For 13 crystals of three elements, we calculated band gap, volume per atom and Debye temperature with LDA, using Quantum ESPRESSO 7.5. The results are given in the following table. Only the mean atomic mass is not a calculated quantity here. It is fixed by the formula.

| crystal | band gap (eV) | volume per atom (Å³) | mean atomic mass (u) | elastic Debye temperature (K) |
|---|---|---|---|---|
| Ba3PbSe4 (Pm-3m) | 1.49 | 32.669 | 116.88 | 207 |
| SnPb3Te4 (Pm-3m) | 0.00 | 31.787 | 156.34 | 201 |
| ZnHg2Te3 (I-4m2) | 0.00 | 31.311 | 141.56 | 160 |
| BaPb3Se4 (Pm-3m) | 0.35 | 29.305 | 134.35 | 200 |
| La4AsP3 (Pm-3m) | 0.00 | 26.622 | 90.44 | 318 |
| AlInAs2 (P-4m2) | 0.65 | 24.697 | 72.91 | 300 |
| HfPtGe (half-Heusler) | 1.20 | 18.623 | 148.73 | 284 |
| Sc3Au2Pt (P-3m1) | 0.00 | 17.755 | 120.65 | 246 |
| BaSr3O4 (Pm-3m) | 2.16 | 17.415 | 58.02 | 404 |
| Nb6IrSn (Pm-3) | 0.00 | 17.030 | 108.55 | 370 |
| TiPdGe (half-Heusler) | 0.75 | 16.534 | 75.64 | 362 |
| Ca4SeO3 (Pm-3m) | 2.49 | 16.401 | 35.91 | 539 |
| GaBiO3 (R3c) | 3.01 | 11.582 | 65.34 | 368 |

The Debye temperature ranges from 160 K for ZnHg2Te3 to 539 K for Ca4SeO3. There is a general tendency for the mean atomic mass to be lower in crystals whose Debye temperature is higher. An exception is found in Nb6IrSn and AlInAs2. The Debye temperature is 370 K for Nb6IrSn and 300 K for AlInAs2, so Nb6IrSn has the higher Debye temperature, while its mean atomic mass, 108.55 u, is higher than that of AlInAs2, 72.91 u. Among the entries, 3 contain oxygen. Their mean Debye temperature is 437 K, compared with 265 K for the rest.